Each of the 10 crystals of space group R-3m below appears with its volume per atom and density. The values come from calculations with r2SCAN in VASP.

```
crystal   volume per atom (Å³)  density (g/cm³)
TaNb3C4                  11.22            9.388
Al2AsCNO                 11.38            4.157
ZrTaCN                   11.71           10.570
KCrO2                    12.06            4.237
CoMoSi4                  14.06            5.258
ScSiO                    14.72            3.347
AgRu                     15.23           11.388
TaNb                     18.53           12.274
HgSnSe2                  25.20            7.861
Ba2PCl                   35.49            3.989
```

Of all entries, TaNb shows the highest density (12.274 g/cm³), while ScSiO shows the lowest (3.347 g/cm³). The volume per atom and the density show no clear relation in this table. Density depends only on the mean atomic mass and the volume per atom, as their ratio. Expressing mass in u and volume in Å³, the ratio times 1.6605 gives the density in g/cm³. Of the crystals in the table, 3 contain tantalum. Their mean density is 10.744 g/cm³, against 5.748 g/cm³ for the remainder. TaNb3C4 and Al2AsCNO have nearly the same volume per atom, 11.22 Å³ and 11.38 Å³, but their density differs clearly: 9.388 g/cm³ against 4.157 g/cm³.